# Computed density and mean nearest-neighbour distance, crystals of three elements

The table lists the density and mean nearest-neighbour distance of 16 crystals of three elements, calculated with PET-OMat-S in UPET 0.3.1. The mean atomic mass is not a calculated result. It follows from the formula.

| crystal | structure | density (g/cm³) | mean atomic mass (u) | mean nearest-neighbour distance (Å) |
|---|---|---|---|---|
| TiCoGe | P-62m | 7.21 | 60 | 2.469 |
| TiTaAl6 | P4/mmm | 5.10 | 49 | 2.721 |
| TiGeO4 | R-3m | 2.21 | 31 | 1.761 |
| MnAl2Ni3 | P4/mmm | 6.52 | 47 | 2.498 |
| Mg2ZnAs2 | I4/mmm | 3.71 | 53 | 2.495 |
| Sr2LiPt | Cm | 4.78 | 94 | 2.895 |
| InAgSe2 | P-4m2 | 5.46 | 95 | 2.658 |
| Li3TlSe2 | Cmme | 3.28 | 64 | 2.524 |
| ZrAlCu2 | Heusler | 6.72 | 61 | 2.701 |
| ZrSnO4 | P-4m2 | 6.41 | 46 | 2.058 |
| HfTi2Te3 | P-62c | 8.17 | 110 | 2.829 |
| YCuO2 | R-3m | 4.92 | 46 | 1.946 |
| MgTiSe3 | R-3 | 4.54 | 62 | 2.553 |
| Ga3InP4 | P-4m2 | 4.19 | 56 | 2.415 |
| ScAlN2 | P-6m2 | 3.47 | 25 | 2.043 |
| Ge2SnO6 | C2 | 4.25 | 40 | 1.789 |

Where the mean nearest-neighbour distance is larger, the mean atomic mass tends to be higher as well. TiTaAl6 and Li3TlSe2 go against it. Although the mean nearest-neighbour distance of TiTaAl6 (2.721 Å) is larger than that of Li3TlSe2 (2.524 Å), its mean atomic mass (49 u) is lower than the 64 u of Li3TlSe2.

Compare MnAl2Ni3 with Ga3InP4 as well. The mean nearest-neighbour distance of MnAl2Ni3 is larger (2.498 Å versus 2.415 Å), while its mean atomic mass is lower (47 u versus 56 u), which is another exception. The mean nearest-neighbour distance ranges from 1.761 Å for TiGeO4 to 2.895 Å for Sr2LiPt.